The table below covers 11 crystals of space group Pm that contain oxygen. Its columns give the density, mean nearest-neighbour distance and band gap. None of these values was measured. They come from r2SCAN calculations in the unnamed code.

| crystal | density (g/cm³) | mean nearest-neighbour distance (Å) | band gap (eV) |
|---|---|---|---|
| TaNb3O10 | 4.27 | 1.849 | 3.12 |
| TaSbO5 | 6.65 | 1.916 | 2.07 |
| ZrTi3O8 | 2.86 | 1.857 | 3.38 |
| TaNbP2O10 | 4.77 | 1.649 | 2.37 |
| MgZn3O4 | 5.00 | 1.967 | 1.80 |
| Zn3CdO4 | 6.04 | 1.987 | 0.77 |
| HfWO5 | 7.74 | 1.887 | 1.12 |
| HfTi2RuO8 | 6.32 | 1.964 | 0.25 |
| TaNbO5 | 6.08 | 1.923 | 2.21 |
| HfTiNbWO8 | 7.58 | 1.989 | 0.00 |
| TaNbBi2O10 | 6.74 | 1.945 | 0.27 |

Crystals with a larger mean nearest-neighbour distance tend to have a smaller band gap. ZrTi3O8 and TaNbP2O10 break the pattern. ZrTi3O8 has the larger mean nearest-neighbour distance, at 1.857 Å against 1.649 Å. Its band gap, 3.38 eV, is larger than the 2.37 eV of TaNbP2O10. Of all crystals here, ZrTi3O8 has the largest band gap: 3.38 eV. HfTiNbWO8 has the smallest band gap: 0.00 eV. The 3 crystals that contain hafnium have a mean band gap of 0.46 eV. For the others the mean is 2.00 eV. Compare MgZn3O4 with HfTi2RuO8. The mean nearest-neighbour distance is almost equal (1.967 Å and 1.964 Å). The band gap is not: 1.80 eV for MgZn3O4, 0.25 eV for HfTi2RuO8.